Formation energy, density and volume per atom for a set of crystals that contain sulfur

The table covers 9 crystals that contain sulfur. Their formation energy, density and volume per atom were not measured but calculated, using PET-OMat-S as implemented in UPET 0.3.1. The mean atomic mass was worked out from the formula and was not part of the computed results. These calculations did not show whether all of these crystals can be made, and some of them exist only on paper.

| crystal | formation energy (eV/atom) | mean atomic mass (u) | density (g/cm³) | volume per atom (Å³) |
|---|---|---|---|---|
| VTl2CS (P-6m2) | 0.2876 | 100.8 | 8.2 | 20.4 |
| MgReS4 (P2/m) | -0.4753 | 56.5 | 5.2 | 17.9 |
| AlGa2InS6 (R3) | -0.6144 | 47.4 | 4.0 | 19.5 |
| Cs2Ta2Se3S3 (P3m1) | -1.0850 | 96.1 | 5.0 | 31.7 |
| AlGa2Ag3S6 (P31m) | -0.4745 | 56.9 | 4.9 | 19.3 |
| Ca2Mg2CdCuS6 (P31m) | -1.1318 | 41.4 | 3.1 | 22.0 |
| CdZnS2 (P-6m2) | -0.5389 | 60.5 | 4.4 | 22.7 |
| Cd3HgSe2S2 (Cm) | -0.5139 | 95.0 | 5.6 | 28.2 |
| CdNiS2 (R3m) | -0.3264 | 58.8 | 4.8 | 20.4 |

A higher density tended to go with a higher mean atomic mass in this table. An example that did not follow was MgReS4 against CdZnS2. The density was 5.2 g/cm³ for MgReS4 and 4.4 g/cm³ for CdZnS2, yet the mean atomic mass of MgReS4 (56.5 u) was lower than that of CdZnS2 (60.5 u). The lower density of CdZnS2 comes entirely from the space its atoms occupy. Its volume per atom is 22.7 Å³, compared with 17.9 Å³ for MgReS4, and this more than offsets its heavier atoms. The density ranged from 3.1 g/cm³ for Ca2Mg2CdCuS6 to 8.2 g/cm³ for VTl2CS.